8 point defects in crystals that contain germanium. Columns: defect formation energy and maximum shift of a host atom. Values calculated with SevenNet-l3i5, run in SevenNet.

```
crystal     crystal structure                                                defect  defect formation energy (eV)  max. shift of a host atom (Å)
SiGe3O8                  P2/m     Si-on-Ge antisite (site 2 of 2), cell of 48 atoms                          -2.9                           0.09
Mg2SiGeO6                  R3     Ge-on-Mg antisite (site 1 of 2), cell of 40 atoms                           5.3                           0.12
Ge                   P6_3/mmc                     Ge interstitial, cell of 33 atoms                           1.9                           0.13
WGe2                   I4/mmm                      H interstitial, cell of 28 atoms                           1.0                           0.19
Ge2Sn2Se3S                R3m     S-on-Sn antisite (next to 3 Se), cell of 32 atoms                           1.7                           0.36
Si4GeC                   P3m1  Si vacancy (next to 1 Ge and 3 Si), cell of 23 atoms                           0.9                           0.39
Si5Ge                    C2/m            Si vacancy (site 3 of 5), cell of 23 atoms                           2.6                           0.83
Si4Ge5Sn                  R3m            Ge vacancy (site 2 of 5), cell of 29 atoms                           1.9                           2.08
```

Range of maximum shift of a host atom: from 0.09 Å for the Si-on-Ge antisite in SiGe3O8 to 2.08 Å for the Ge vacancy in Si4Ge5Sn. The table gives no clear link between maximum shift of a host atom and defect formation energy. The defects are neutral. Their energies refer to atoms exchanged with the pure elements.